We calculated the maximum atomic spin moment, volume per atom and density of 10 crystals that contain vanadium. The method was r2SCAN, and the program was VASP.

<table>
<tr><th>crystal</th><th>max. spin moment of an atom (μB)</th><th>volume per atom (Å³)</th><th>density (g/cm³)</th></tr>
<tr><td>VMoO5 (P4/n)</td><td>0.97</td><td>13.2</td><td>4.09</td></tr>
<tr><td>Na2VO3 (Cmc2_1)</td><td>0.99</td><td>13.7</td><td>2.93</td></tr>
<tr><td>HfVO4 (I4_1md)</td><td>1.04</td><td>11.1</td><td>7.31</td></tr>
<tr><td>HfVO4 (P-4m2)</td><td>1.09</td><td>10.1</td><td>8.00</td></tr>
<tr><td>HfTi2VS8 (P2/m)</td><td>1.40</td><td>19.4</td><td>4.16</td></tr>
<tr><td>V2NiPt5Si8 (Pm)</td><td>1.52</td><td>14.5</td><td>9.72</td></tr>
<tr><td>VPt3 (Cu3Au type)</td><td>1.69</td><td>14.8</td><td>17.79</td></tr>
<tr><td>Ti2NbVO8 (C222)</td><td>1.74</td><td>11.8</td><td>4.30</td></tr>
<tr><td>Nb4VSe8 (P6_3/mmc)</td><td>2.01</td><td>20.8</td><td>6.49</td></tr>
<tr><td>V2MnO4 (spinel)</td><td>4.36</td><td>10.9</td><td>4.83</td></tr>
</table>

No clear pattern connects the volume per atom with the maximum atomic spin moment in this table. Split the table in two. The 6 crystals that contain oxygen have a mean volume per atom of 11.8 Å³. The remaining ones average 17.4 Å³.